Calculated distance to the site's neighbours and gap between filled and empty levels: point defects in crystals that contain chlorine

For 8 point defects in crystals that contain chlorine, we calculated the distance to the site's neighbours and gap between filled and empty levels with PBEsol, using VASP 6.6.1. The results are collected in the table.

| crystal | crystal structure | defect | mean distance to neighbours (Å) | gap between filled and empty levels (eV) |
|---|---|---|---|---|
| Sr2CN2Cl2 | C2/m | 12.5% S | 1.7206 | 0.746 |
| BaPCl | Cc | 12.5% S, −3% biaxial strain in the (001) plane | 2.0902 | 0.129 |
| KCl | rock salt | Cu-doped, cell of 32 atoms | 2.8552 | 2.182 |
| Na2HCl | R-3m | Te-doped, −0.8% biaxial strain in the (0001) plane, cell of 28 atoms | 2.9767 | 0.000 |
| Li3ClO | Pm-3m | F-doped, cell of 40 atoms | 2.0502 | 0.000 |
| Rb2ZnNiCl6 | P-3m1 | K-doped, cell of 30 atoms | 3.5217 | 1.168 |
| GaCuPCl | I2_12_12_1 | 12.5% Zn | 2.2953 | 0.000 |
| Na6S2ClO8F | Fm-3m | Pb-doped, cell of 36 atoms | 2.6408 | 0.000 |

If you sort the crystals by gap between filled and empty levels, the distance to the site's neighbours column shows no clear pattern.